Calculations with PBEsol in VASP were carried out for 8 crystals of three elements. The resulting formation energy and minimum direct gap are summarized in the table. It should be kept in mind that the mean atomic mass follows from the formula and is not a calculated result.

| crystal | structure | formation energy (eV/atom) | minimum direct gap (eV) | mean atomic mass (u) |
|---|---|---|---|---|
| Ga3In2N5 | R3m | -0.31 | 0.174 | 50.9 |
| Mg2Zn3Te5 | R3m | -0.55 | 1.362 | 88.3 |
| K2Sb4S7 | C2/c | -0.57 | 1.349 | 60.7 |
| InSnBr3 | Pnma | -0.82 | 1.908 | 94.6 |
| Zn2GeO4 | I-42d | -1.62 | 1.906 | 38.2 |
| NbAsO4 | Pna2_1 | -2.12 | 2.889 | 38.6 |
| CaTiO3 | R3m | -3.22 | 2.945 | 27.2 |
| HfTiO4 | P2/c | -3.39 | 2.894 | 48.4 |

An inverse relation between minimum direct gap and formation energy is seen: the crystals with a larger minimum direct gap mostly show a lower formation energy. Counter to the trend, Mg2Zn3Te5 shows a formation energy of -0.55 eV/atom, which is higher than the -0.57 eV/atom found for K2Sb4S7, even though Mg2Zn3Te5 has the larger minimum direct gap (1.362 eV against 1.349 eV).